Calculations with r2SCAN+rVV10 in the unnamed plane-wave code gave the effective hole mass and lattice parameter a for 9 crystals of space group R3, which are tabulated below.

```json
[
  {"crystal": "AlGa5P6", "hole mass (mₑ)": 0.3, "a (Å)": 6.644},
  {"crystal": "ZnCdSn2O6", "hole mass (mₑ)": 1.3, "a (Å)": 5.404},
  {"crystal": "Li2VBiO6", "hole mass (mₑ)": 1.5, "a (Å)": 5.184},
  {"crystal": "ScAl2BiO6", "hole mass (mₑ)": 1.5, "a (Å)": 5.215},
  {"crystal": "AlGaBi2O6", "hole mass (mₑ)": 1.9, "a (Å)": 5.433},
  {"crystal": "Li2NbBiO6", "hole mass (mₑ)": 2.1, "a (Å)": 5.326},
  {"crystal": "LaAl2GaO6", "hole mass (mₑ)": 2.1, "a (Å)": 5.167},
  {"crystal": "HfTiZn2O6", "hole mass (mₑ)": 2.3, "a (Å)": 5.173},
  {"crystal": "ZrTiZn2O6", "hole mass (mₑ)": 2.7, "a (Å)": 5.184}
]
```

The largest lattice parameter a in the table was found for AlGa5P6, at 6.644 Å, and the smallest for LaAl2GaO6, at 5.167 Å. The data showed a general tendency for the lattice parameter a to be smaller where the effective hole mass was larger. The comparison of Li2NbBiO6 with Li2VBiO6 ran counter to this: an effective hole mass of 2.1 mₑ against 1.5 mₑ came with a lattice parameter a of 5.326 Å against 5.184 Å, so the lattice parameter a of Li2NbBiO6 was larger.